**Data memo: volume per atom and formation energy of crystals of space group C2/c that contain oxygen**

Scope: 15 crystals of space group C2/c that contain oxygen. Quantities: volume per atom and formation energy. Method: SevenNet-l3i5, run in SevenNet.

<table>
<tr><th>crystal</th><th>volume per atom (Å³)</th><th>formation energy (eV/atom)</th></tr>
<tr><td>CaSi2O5</td><td>10.37</td><td>−2.84</td></tr>
<tr><td>CaMgSi2O6</td><td>11.41</td><td>−2.93</td></tr>
<tr><td>MgZnSi2O6</td><td>11.42</td><td>−2.52</td></tr>
<tr><td>LuAlSi2O7</td><td>11.46</td><td>−2.99</td></tr>
<tr><td>CaZnSi2O6</td><td>11.57</td><td>−2.61</td></tr>
<tr><td>CaGe2O5</td><td>11.87</td><td>−2.07</td></tr>
<tr><td>LuScSi2O7</td><td>12.28</td><td>−3.21</td></tr>
<tr><td>Ta2O5</td><td>12.44</td><td>−2.83</td></tr>
<tr><td>Hf2N2O</td><td>12.62</td><td>−2.22</td></tr>
<tr><td>GaAuO3</td><td>12.71</td><td>−0.81</td></tr>
<tr><td>TiGe2O6</td><td>13.34</td><td>−2.08</td></tr>
<tr><td>LiAuO2</td><td>13.56</td><td>−0.83</td></tr>
<tr><td>SbO2</td><td>13.66</td><td>−1.37</td></tr>
<tr><td>CaSn2O5</td><td>14.61</td><td>−1.93</td></tr>
<tr><td>CaPb2O5</td><td>16.16</td><td>−1.33</td></tr>
</table>

The formation energy ranges from −3.21 eV/atom for LuScSi2O7 to −0.81 eV/atom for GaAuO3. As a rule, the formation energy is higher for the crystals whose volume per atom is larger.

One exception is LuScSi2O7 against MgZnSi2O6: LuScSi2O7 has the larger volume per atom (12.28 Å³ against 11.42 Å³), yet its formation energy is lower (−3.21 eV/atom against −2.52 eV/atom). The series CaSi2O5 −2.84 eV/atom, CaGe2O5 −2.07 eV/atom, CaSn2O5 −1.93 eV/atom, CaPb2O5 −1.33 eV/atom replaces one element by the next one down its group. The formation energy increases at every step.